## Table of elastic constant C12 and elastic constant C11 for crystals of two elements

The following elastic constant C12 and elastic constant C11 of 15 crystals of two elements come from calculations I ran in LAMMPS 22 Jul 2025 with EAM. Unlike the other columns, the mean atomic mass is fixed by the formula.

| crystal | mean atomic mass (u) | C12 (GPa) | C11 (GPa) |
|---|---|---|---|
| MgAg2 (cubic Laves) | 80 | 65 | 106 |
| Ni3Ag2 (R-3m) | 78 | 88 | 170 |
| Fe5Pd (P-3m1) | 64 | 91 | 204 |
| NiAg (P3m1) | 83 | 97 | 163 |
| Ni5Cu3 (R-3m) | 61 | 108 | 290 |
| Cu6Pt (R-3m) | 82 | 111 | 210 |
| FePd3 (P4/mmm) | 94 | 124 | 281 |
| FeMo2 (P-3m1) | 83 | 133 | 337 |
| Ni7Au (Fm-3m) | 76 | 142 | 222 |
| Ta3Mo2 (R-3m) | 147 | 160 | 339 |
| Au3Pd (Cu3Au type) | 174 | 161 | 198 |
| Ti5W3 (Im-3m) | 99 | 167 | 261 |
| Fe5W3 (Im-3m) | 104 | 211 | 351 |
| Ta2Ag (I4/mcm) | 157 | 220 | 280 |
| CoPt3 (Cu3Au type) | 161 | 246 | 357 |

At the top end of elastic constant C12 is CoPt3 with 246 GPa. At the bottom end is MgAg2 with 65 GPa. I see a general tendency for elastic constant C12 and mean atomic mass to increase together. Ni7Au and NiAg go against this: Ni7Au has the higher elastic constant C12 of the two (142 GPa against 97 GPa), yet its mean atomic mass is lower (76 u against 83 u).